## Calculated mean nearest-neighbour distance, Debye temperature and shear modulus of crystals of space group R3

For 13 crystals of space group R3 we ran r2SCAN calculations in the unnamed plane-wave code. The table shows the resulting mean nearest-neighbour distance, Debye temperature and shear modulus.

| crystal | mean nearest-neighbour distance (Å) | elastic Debye temperature (K) | shear modulus (GPa) |
|---|---|---|---|
| Al3GaO6 | 1.867 | 897 | 146 |
| Cd6Se5S | 2.610 | 185 | 15 |
| HfTiNi2O6 | 1.964 | 521 | 81 |
| YAlGaInO6 | 1.965 | 576 | 90 |
| MgZnSn2O6 | 2.033 | 495 | 69 |
| LiTaNbAgO6 | 1.971 | 409 | 54 |
| Mg2SiSnO6 | 1.877 | 708 | 103 |
| MgHfAl2O6 | 1.904 | 662 | 110 |
| ScGaIn2O6 | 2.025 | 526 | 80 |
| MgHf2ZnO6 | 2.033 | 429 | 66 |
| Y3Au3Se4S2 | 2.622 | 167 | 14 |
| TaNbAg2O6 | 2.011 | 343 | 44 |
| Sc2AlInO6 | 1.979 | 631 | 88 |

Among these crystals, Y3Au3Se4S2 has the largest mean nearest-neighbour distance (2.622 Å) and Al3GaO6 the smallest (1.867 Å). On the whole, a larger mean nearest-neighbour distance goes with a lower shear modulus in this table. Expect some exceptions. The tendency does not hold for ScGaIn2O6 and LiTaNbAgO6. The mean nearest-neighbour distance of ScGaIn2O6 is 2.025 Å and that of LiTaNbAgO6 is 1.971 Å, but the shear modulus of ScGaIn2O6 (80 GPa) is higher than that of LiTaNbAgO6 (54 GPa). We see the same kind of exception with MgZnSn2O6 and TaNbAg2O6. With 2.033 Å, MgZnSn2O6 has a larger mean nearest-neighbour distance than TaNbAg2O6 at 2.011 Å, but MgZnSn2O6 has a shear modulus of 69 GPa, which is higher than the 44 GPa found for TaNbAg2O6.